For this screening we calculated the elastic constant C44 and shear modulus of 9 crystals that contain selenium using PBEsol as implemented in GPAW 26.7.0, and the results are collected in the table.

| crystal | structure | C44 (GPa) | shear modulus (GPa) |
|---|---|---|---|
| MgCdSeS | R3m | 38 | 39 |
| GeSe | rock salt | 33 | 50 |
| Zn2HgTe2Se | I-4m2 | 28 | 20 |
| MnSe | rock salt | 27 | 38 |
| ZnCdSeS | P3m1 | 19 | 21 |
| ZnHgSeS | P3m1 | 18 | 20 |
| MnCdTeSe | R3m | 12 | 14 |
| Rb2Se | antifluorite | 6 | 7 |
| Na3PSe4 | P-42_1c | 5 | 8 |

At the top of the range, the shear modulus of GeSe is highest, at 50 GPa. At the bottom sits Rb2Se, with 7 GPa. Sorting the table by shear modulus shows that the elastic constant C44 mostly increases along with it, in the sense that a higher shear modulus tends to go with a higher elastic constant C44. Not every crystal fits, though. ZnCdSeS has a shear modulus of 21 GPa against 20 GPa for Zn2HgTe2Se, but its elastic constant C44, at 19 GPa, is lower than the 28 GPa of Zn2HgTe2Se.